Elemental crystals and their calculated volume per atom and density

For 15 elemental crystals, the following table gives the volume per atom and density as calculated with PBEsol+D4 in VASP 6.6.1.

```
crystal,structure,volume per atom (Å³),density (g/cm³)
Sn,bcc,25.23,7.81
W,Pm-3n,15.77,19.36
Bi,R-3m,33.26,10.43
Zn,fcc,13.85,7.84
Sn,I4/mmm,25.87,7.62
Ag,bcc,16.35,10.96
Te,R-3m,30.19,7.02
Br,Cmce,28.49,4.66
Pb,bcc,28.83,11.93
Au,bcc,16.73,19.55
F,C2/c,15.66,2.01
K,bcc,69.95,0.93
Al,Immm,15.83,2.83
V,bcc,12.79,6.61
Sb,fcc,25.33,7.98
```

The volume per atom ranges from 12.79 Å³ for V to 69.95 Å³ for K. The table shows no clear relation between the volume per atom and the density. The relation used here is simple: density is mean atomic mass over volume per atom, and the factor 1.6605 converts u per Å³ into g/cm³. With 15.77 Å³ and 15.66 Å³, the volume per atom of W and F is almost equal, while the density is 19.36 g/cm³ for W and 2.01 g/cm³ for F.